Computed band gap and volume per atom for crystals that contain germanium

The table lists the band gap and volume per atom of 11 crystals that contain germanium, calculated with LDA in Quantum ESPRESSO 7.5. Mean atomic masses are obtained from the chemical formula, not from the calculations. The band gaps obtained with LDA are typically smaller than those measured.

\begin{tabular}{lrrrr}
\hline
crystal & structure & mean atomic mass (u) & band gap (eV) & volume per atom (Å³) \\
\hline
GeO2 & I-42d & 34.9 & 3.823 & 15.43 \\
GeO2 & P3\_221 & 34.9 & 3.460 & 12.93 \\
Ge3N4 & P6\_3/m & 39.1 & 2.372 & 12.11 \\
GeC & rock salt & 42.3 & 0.000 & 10.01 \\
GeSnO4 & I4\_1md & 42.6 & 1.312 & 10.55 \\
SiGe & I-4m2 & 50.4 & 0.000 & 16.30 \\
Mg2SiGeAs4 & I-4 & 56.1 & 1.062 & 23.39 \\
Ge3TeSeS & P3m1 & 76.1 & 0.273 & 21.75 \\
BaAlGe & P-6m2 & 79.0 & 0.000 & 26.69 \\
Ir2SiGe & Heusler & 121.3 & 0.000 & 13.54 \\
HfMnIrGe & F-43m & 124.6 & 0.172 & 14.10 \\
\hline
\end{tabular}

The mean atomic mass and the band gap tend to run in opposite directions: a higher mean atomic mass usually comes with a smaller band gap. Ge3TeSeS and GeC run against this tendency. The mean atomic mass is 76.1 u for Ge3TeSeS and 42.3 u for GeC, but the band gap of Ge3TeSeS, 0.273 eV, is larger than that of GeC, 0.000 eV. The 3 crystals that contain oxygen have a mean band gap of 2.865 eV. For the others, the mean is 0.485 eV.